# Crystals of space group P-62m: volume per atom and density

We calculate the volume per atom and density of 17 crystals of space group P-62m. We use PBE and run the calculations in GPAW. The table below shows the results. No calculation gives the mean atomic mass. We take it from the formula. PBE tends to overestimate volumes slightly. As a result, its densities are slightly too low.

```
crystal     mean atomic mass (u)  volume per atom (Å³)  density (g/cm³)
CaInAs                        77                 26.04            4.886
Cs3NbAl2C3                    65                 22.93            4.680
CaMgCuS3                      37                 21.10            2.940
Zr6Sn2B                       88                 20.81            7.053
Hf6Sn2B                      147                 20.17           12.066
CaCuSi                        44                 18.73            3.892
Lu3Ga5Ni                     104                 18.55            9.273
GaAg2                         95                 17.28            9.142
Ti6Sn2B                       59                 16.94            5.830
ZrZnP                         63                 16.20            6.409
ZrAlNi                        59                 16.05            6.102
BaBPF10                       28                 15.57            3.028
LiCuSi                        33                 14.18            3.848
NbRuB                         68                 12.32            9.203
NbN                           53                 11.47            7.738
TiCrB                         37                 11.04            5.548
Ta2VN3                        76                 11.01           11.439
```

The mean atomic mass and the density tend to rise together. A higher mean atomic mass usually goes with a higher density. An exception is CaInAs against NbN: CaInAs has the higher mean atomic mass of the two (77 u against 53 u), yet its density of 4.886 g/cm³ is lower than that of NbN (7.738 g/cm³).

Compare the volumes per atom: 26.04 Å³ for CaInAs and 11.47 Å³ for NbN. The extra room in CaInAs more than offsets its heavier atoms. That is why CaInAs is the less dense crystal. Replace one element by the next one down its group: Ti6Sn2B 5.830 g/cm³, Zr6Sn2B 7.053 g/cm³, Hf6Sn2B 12.066 g/cm³. The density increases at each step. CaInAs and Ta2VN3 match closely in mean atomic mass, at 77 u and 76 u. In density they differ clearly, with 4.886 g/cm³ and 11.439 g/cm³. Group the crystals. Those that contain copper (3 of them) average 3.560 g/cm³ in density. The remaining ones average 7.314 g/cm³.